The elastic constant C11, minimum optical phonon frequency, elastic constant C13 and shear modulus in this table rest on calculations with SevenNet-0 in SevenNet and cover 13 crystals that contain silicon.

```
crystal	structure	C11 (GPa)	min. optical phonon at Γ (cm⁻¹)	C13 (GPa)	shear modulus (GPa)
SiC	P3m1	390.15	163	94.9	121.7
HfSi2C3	P3m1	320.07	31	118.5	57.3
ZrSi2C3	P6_3mc	311.88	44	125.4	67.2
TiMo2Si2C5	R3m	275.36	42	201.2	36.6
Ti2WSi2	P4/mbm	274.68	78	140.6	61.5
Ti3Ir3Si2Ge	P-6	271.44	58	170.0	41.1
Nb2SiC	R-3m	261.40	149	174.8	61.7
Hf3Co3SiGe2	P-6	213.52	78	146.6	47.6
ZnCo3Si5	P3m1	176.12	47	129.3	10.1
Si4Ge2SnC3	R3m	169.52	50	88.1	42.7
HfCu2Si2	I4/mmm	161.08	92	106.9	34.8
Ba3VGa3Si2O14	P321	138.63	78	68.7	40.8
SiGe9	R3m	71.32	33	38.4	15.9
```

As a rule, the elastic constant C11 is higher where the shear modulus is higher, with some exceptions. Hf3Co3SiGe2 runs against this trend. Its shear modulus is higher than that of TiMo2Si2C5 (47.6 GPa against 36.6 GPa), yet its elastic constant C11 is lower (213.52 GPa against 275.36 GPa). Likewise, Ba3VGa3Si2O14 has a higher shear modulus than ZnCo3Si5 (40.8 GPa against 10.1 GPa) and still a lower elastic constant C11 (138.63 GPa against 176.12 GPa). Among the crystals that contain carbon, 6 in number, the shear modulus averages 64.5 GPa. Among the rest it averages 36.0 GPa.